Listed here are 9 crystals of three elements with their elastic constant C12 and lattice thermal conductivity at 300 K. The values were calculated with PET-OMAD-S, using UPET 0.3.1.

| crystal | C12 (GPa) | lattice thermal conductivity at 300 K (W/(m K)) |
|---|---|---|
| Ba2PCl (R-3m) | 19.37 | 1.6 |
| Ga3In2Sb5 (R3m) | 28.44 | 8.0 |
| MgZn2Te3 (P3m1) | 29.97 | 10.3 |
| BeCd2Se3 (P3m1) | 40.09 | 3.2 |
| GaB2Sb3 (P3m1) | 43.68 | 26.2 |
| GaAlP2 (P3m1) | 56.02 | 42.9 |
| YAgO2 (P6_3/mmc) | 56.59 | 13.4 |
| ScPtSb (half-Heusler) | 82.16 | 12.5 |
| InB3N4 (P-43m) | 184.73 | 16.4 |

In this table the highest lattice thermal conductivity at 300 K belongs to GaAlP2 (42.9 W/(m K)) and the lowest to Ba2PCl (1.6 W/(m K)). On the whole, the lattice thermal conductivity at 300 K is higher where the elastic constant C12 is higher. One exception is ScPtSb: its elastic constant C12 of 82.16 GPa is higher than the 43.68 GPa of GaB2Sb3, but its lattice thermal conductivity at 300 K, 12.5 W/(m K), is lower than that of GaB2Sb3, 26.2 W/(m K).